The lattice parameter a and density in this table come from MS2 calculations in VASP and cover 9 crystals of space group Pm-3m that contain carbon.

```
crystal   a (Å)  density (g/cm³)
Sc3AlC   4.5124             3.14
Sc3SnC   4.5283             4.75
Sc3PbC   4.5531             6.23
Zr4C3N   4.6663             6.78
TiTa3C4  4.4203            12.28
Ta3VC4   4.3913            12.59
Hf4C3N   4.5835            13.18
Hf4CN3   4.5248            13.77
Ta3WC4   4.4233            14.86
```

Density does not follow lattice parameter a in any obvious way in these data.